The following table gathers 14 crystals that contain antimony, together with their Young's modulus, band gap and formation energy as calculated at the PBE+D3(BJ) level in the unnamed plane-wave code. The mean atomic mass in the table is not a result of the calculations, since it follows directly from the chemical formula.

| crystal | structure | Young's modulus (GPa) | mean atomic mass (u) | band gap (eV) | formation energy (eV/atom) |
|---|---|---|---|---|---|
| Sb4S3O3 | C2 | 23.80 | 63.12 | 1.488 | −0.7367 |
| Ga2SbBr | Cm | 26.32 | 85.28 | 0.633 | −0.2392 |
| BiSbS2I2 | Pmn2_1 | 31.72 | 108.11 | 1.573 | −0.6013 |
| SnSb2O6 | R3 | 46.11 | 50.91 | 1.352 | −1.2424 |
| AlSbTeSe2 | R3m | 46.39 | 86.86 | 0.292 | −0.3729 |
| Sb4Te3S3 | C2/m | 50.52 | 96.60 | 0.000 | −0.1912 |
| BiSbS3 | P2_1/m | 52.16 | 85.38 | 0.491 | −0.4200 |
| Bi2Sb2Te3S3 | C2/m | 52.52 | 114.05 | 0.148 | −0.2639 |
| ScBiSb2Te6 | Pm | 54.56 | 126.31 | 0.457 | −0.4173 |
| BiSbTe2Se | P2_1/m | 55.52 | 132.98 | 0.148 | −0.2189 |
| ScSbTe2S | R3m | 55.66 | 90.80 | 0.709 | −0.7127 |
| BiSbSe2S | R3m | 60.34 | 104.15 | 0.377 | −0.3427 |
| Sb2Te3 | R-3m | 65.08 | 125.26 | 0.000 | −0.1264 |
| NbSbS4 | P2/m | 69.85 | 57.15 | 0.000 | −0.7118 |

There is a general tendency in the table for the Young's modulus to decrease as the band gap increases. Not every pair follows the trend. Compare ScSbTe2S and AlSbTeSe2: the band gap is 0.709 eV for ScSbTe2S and 0.292 eV for AlSbTeSe2, while the Young's modulus is 55.66 GPa and 46.39 GPa, so here the Young's modulus is higher for the crystal whose band gap is larger. A further exception is BiSbSe2S. Its band gap of 0.377 eV is larger than that of Sb4Te3S3, which has 0.000 eV, but its Young's modulus is higher, at 60.34 GPa compared with 50.52 GPa. As for the Young's modulus, the two ends of the range are marked by NbSbS4 with 69.85 GPa and by Sb4S3O3 with 23.80 GPa.